**Calculated distance to the site's neighbours and change in volume per atom for point defects in crystals that contain germanium**

This entry collects the distance to the site's neighbours and change in volume per atom of 14 point defects in crystals that contain germanium. All values come from PBEsol calculations run in GPAW.

| crystal | crystal structure | defect | mean distance to neighbours (Å) | change in volume (%) |
|---|---|---|---|---|
| Si3Ge5 | Cm | 8.33% Sb | 2.6054 | 2.2 |
| Ge3N4 | P6_3/m | Se-doped, cell of 28 atoms | 2.3540 | 6.3 |
| Ba2Ge | Pnma | 6.25% Sr | 3.2491 | -0.8 |
| ZnGeO3 | R-3 | Si-doped, cell of 40 atoms | 1.8174 | -1.1 |
| Ge5SnTe4Se2 | Cm | 10% C | 2.8252 | -2.2 |
| Si5Ge3Sn3C5 | Pm | 20% B | 1.9167 | 1.7 |
| GeSn3Te4 | Cm | 6.25% As, +1.2% biaxial strain in the (10-10) plane | 2.9473 | -1.0 |
| Ge4SnC | P3m1 | Sb-doped, cell of 24 atoms | 2.5956 | 0.9 |
| Si3Ge12Sn | Pm | P-doped, cell of 32 atoms | 2.4676 | 0.1 |
| Si3Ge | C2/m | Al-doped, cell of 32 atoms | 2.4387 | 0.4 |
| Si5Ge6Sn | Pmm2 | B-doped, cell of 24 atoms | 2.1280 | -3.6 |
| Ge5C3 | P-43m | 8.33% N | 2.0894 | -0.1 |
| Si4GeC3 | P-43m | 8.33% H | 2.2353 | -0.4 |
| SiGe2 | C2/m | 25% Al | 2.4644 | 2.1 |

At 6.3 %, the change in volume per atom of Se-doped Ge3N4 is the largest listed, whereas that of B-doped Si5Ge6Sn, at -3.6 %, is the smallest. The distance to the site's neighbours and the change in volume per atom show no clear relation in this table.